Calculated density, band gap and volume per atom of crystals of space group P4_2/mnm

The table lists the density, band gap and volume per atom of 18 crystals of space group P4_2/mnm, calculated with PBE in GPAW 26.7.0. The formula alone fixes the mean atomic mass, so this column is not a calculated result. PBE usually gives volumes slightly larger than measured, and so densities slightly too low.

```
crystal  density (g/cm³)  band gap (eV)  volume per atom (Å³)  mean atomic mass (u)
Be                   1.8           0.00                 8.114                     9
Al3Co                3.8           0.00                15.395                    35
Y3Al2                4.1           0.00                25.904                    64
CoF2                 4.5           0.56                12.034                    32
VO2                  4.6           0.00                10.061                    28
NiF2                 4.7           1.29                11.497                    32
CrO2                 4.8           0.00                 9.660                    28
ZnSe                 4.8           1.30                24.793                    72
Al2TeO6              5.1           1.98                 9.955                    31
ZnO                  5.2           0.75                12.915                    41
NbO2                 5.8           0.00                11.899                    42
CdO                  6.1           0.00                17.603                    64
CoGe3                6.6           0.00                17.370                    69
Zn3Co                6.8           0.00                15.603                    64
ZnBi2O6              8.0           0.00                13.342                    64
Ta2ZnO6              8.2           2.87                11.840                    58
WO2                 10.6           0.00                11.238                    72
Ta                  16.1           0.00                18.673                   181
```

The volume per atom ranges from 8.114 Å³ for Be to 25.904 Å³ for Y3Al2. Crystals with a higher mean atomic mass mostly have a larger volume per atom as well. WO2 departs from this tendency: its mean atomic mass is higher than that of Al3Co (72 u against 35 u), yet its volume per atom is smaller (11.238 Å³ against 15.395 Å³).